## The outward shift of the neighbours and maximum shift of a host atom of point defects in crystals that contain arsenic, as calculated

Below are the outward shift of the neighbours and maximum shift of a host atom of 8 point defects in crystals that contain arsenic, all calculated with PBEsol in VASP.

| crystal | crystal structure | defect | mean outward shift of neighbours (Å) | max. shift of a host atom (Å) |
|---|---|---|---|---|
| AlInAs2 | P-4m2 | Al vacancy, −2.4% biaxial strain in the (001) plane, cell of 31 atoms | −0.37 | 0.370 |
| Al2GaIn2As5 | R3m | Al-on-In antisite (site 2 of 2), cell of 30 atoms | −0.13 | 0.159 |
| CdSnAs2 | P-4m2 | Cd vacancy, cell of 31 atoms | −0.42 | 0.452 |
| GaIn5Sb3As3 | Pm | As vacancy (site 1 of 3), cell of 23 atoms | −0.21 | 0.860 |
| AlGaSbAs | Pm | Al-on-As antisite (site 1 of 4), cell of 32 atoms | 0.03 | 0.088 |
| Al3AsPN | Imm2 | Al-on-P antisite, cell of 30 atoms | 0.17 | 0.309 |
| Na2ZnFeAs2 | P-4m2 | Fe vacancy, cell of 23 atoms | −0.01 | 0.089 |
| Al4InAs3P2 | R3m | As-on-P antisite (next to 3 Al and 1 In), cell of 30 atoms | 0.06 | 0.068 |

Looking at outward shift of the neighbours, the Al-on-P antisite in Al3AsPN comes out highest at 0.17 Å and the Cd vacancy in CdSnAs2 lowest at −0.42 Å. Where the maximum shift of a host atom is larger, the outward shift of the neighbours tends to be smaller. Compare the Al-on-P antisite in Al3AsPN with the Al-on-As antisite in AlGaSbAs. The maximum shift of a host atom of the Al-on-P antisite in Al3AsPN is larger (0.309 Å against 0.088 Å), and still its outward shift of the neighbours of 0.17 Å is larger than that of the Al-on-As antisite in AlGaSbAs, which is 0.03 Å.